Using UPET, the elastic constant C11, mean nearest-neighbour distance and shear modulus of 11 crystals that contain ruthenium were calculated with PET-OMat-S. The results are tabulated below.

| crystal | structure | C11 (GPa) | mean nearest-neighbour distance (Å) | shear modulus (GPa) |
|---|---|---|---|---|
| Ru6WMo | P-6m2 | 392.06 | 2.691 | 110.1 |
| NiAgRu2 | R-3m | 367.74 | 2.585 | 84.7 |
| TaRhRu2 | P4/mmm | 358.58 | 2.746 | 118.2 |
| VRu | CsCl type | 285.04 | 2.603 | 68.6 |
| TiNbCoRu | P4mm | 279.89 | 2.632 | 72.7 |
| Ru4Ge3C | R3 | 261.96 | 2.206 | 61.1 |
| Ta3Co3RuGe | R3 | 253.55 | 2.553 | 35.0 |
| Ir3RuSn4 | R3 | 237.37 | 2.753 | 49.5 |
| Co3RuSi8 | Pm-3m | 233.09 | 2.351 | 65.4 |
| Co2IrRuSi8 | R3m | 208.37 | 2.361 | 49.1 |
| HoRu2Sn2 | I4/mmm | 131.37 | 2.762 | 22.4 |

The shear modulus is highest for TaRhRu2 and lowest for HoRu2Sn2, with values of 118.2 GPa and 22.4 GPa respectively. Crystals with a higher shear modulus mostly have a higher elastic constant C11 as well. An exception is seen for Co3RuSi8 and Ta3Co3RuGe: Co3RuSi8 has the higher shear modulus of the two (65.4 GPa against 35.0 GPa), yet its elastic constant C11 is lower (233.09 GPa against 253.55 GPa).